Films with (110) faces: surface energy and mean nearest-neighbour distance

Take 10 films with (110) faces. Their surface energy and mean nearest-neighbour distance, as listed below, were obtained from PET-OMat-S+D3(BJ) calculations in UPET.

| crystal | crystal structure | film | surface energy (J/m²) | mean nearest-neighbour distance (Å) |
|---|---|---|---|---|
| YN(110) | rock salt | 20.8 Å | 2.571 | 2.3409 |
| ZnSiAs2(110) | I-42d | 7.9 Å | 0.881 | 2.3645 |
| InCuSe2(110) | I-42d | 6.2 Å | 0.544 | 2.4219 |
| GaAlAs2(110) | I-42d | 6.0 Å | 0.917 | 2.4504 |
| ZrPtSi(110) | half-Heusler | 6.5 Å | 2.363 | 2.5350 |
| Ti2GaPt2Sb(110) | I-42d | 6.4 Å | 2.105 | 2.5575 |
| InAs(110) | zinc blende | 17.2 Å | 0.658 | 2.6408 |
| CsTlICl(110) | P4mm | 6.8 Å | 0.135 | 3.1317 |
| RbCl(110) | CsCl type | 16.5 Å | 0.292 | 3.3935 |
| RbBr(110) | CsCl type | 14.4 Å | 0.259 | 3.5469 |

Put the mean nearest-neighbour distance next to the surface energy. Where the mean nearest-neighbour distance is larger, the surface energy is mostly lower. Not every pair follows this. For ZrPtSi(110), the mean nearest-neighbour distance is 2.5350 Å, above the 2.3645 Å of ZnSiAs2(110). But the surface energy of ZrPtSi(110) is 2.363 J/m², which is higher than the 0.881 J/m² of ZnSiAs2(110). Here is another exception. Ti2GaPt2Sb(110) has the larger mean nearest-neighbour distance, 2.5575 Å against 2.4219 Å for InCuSe2(110). Still, its surface energy is higher: 2.105 J/m² against 0.544 J/m². YN(110) has the highest surface energy here, 2.571 J/m². CsTlICl(110) has the lowest, 0.135 J/m².